Computed formation energy, density and volume per atom for crystals that contain tantalum

optB86b-vdW calculations performed in VASP provide the formation energy, density and volume per atom of the 14 crystals that contain tantalum collected here. Unlike the other columns, the mean atomic mass is determined by the formula alone and was not calculated.

```
crystal             mean atomic mass (u)  formation energy (eV/atom)  density (g/cm³)  volume per atom (Å³)
Ta2S5 (Cmmm)                       74.60                      -0.751             5.10                 24.29
TaAg2Pt2 (Cm)                     157.37                      -0.254            16.13                 16.20
ZrTaW (Imma)                      152.00                      -0.067            13.17                 19.17
Ta2O5 (Cmmm)                       63.13                      -3.015             7.50                 13.98
HfTa3Si2Ge2 (Pm)                  115.35                      -0.307            11.67                 16.41
TaSi (NiAs type)                  104.52                      -0.257            10.91                 15.91
TiTaSi4 (F222)                     56.86                      -0.513             6.58                 14.35
TaN (NiAs type)                    97.48                      -1.144            15.20                 10.65
Ta2VN3 (R32)                       75.81                      -1.359            12.42                 10.14
TaAg4 (I4/m)                      122.49                       0.348            11.95                 17.02
TaNbMo6 (P4/mmm)                  106.19                      -0.097            10.97                 16.07
HfTaSi4 (F222)                     78.63                      -0.483             8.55                 15.27
TiTaNbAl5 (P4/mmm)                 57.08                      -0.338             5.85                 16.21
Ti3TaSi4 (Pmmm)                    54.61                      -0.466             6.12                 14.82
```

A higher formation energy is, for most entries, accompanied by a larger volume per atom. This does not apply to every pair. TaSi has a higher formation energy than Ta2S5 (-0.257 eV/atom and -0.751 eV/atom) and nevertheless a smaller volume per atom (15.91 Å³ and 24.29 Å³). With 24.29 Å³, Ta2S5 has the largest volume per atom of all entries, whereas the volume per atom of Ta2VN3, 10.14 Å³, is the smallest.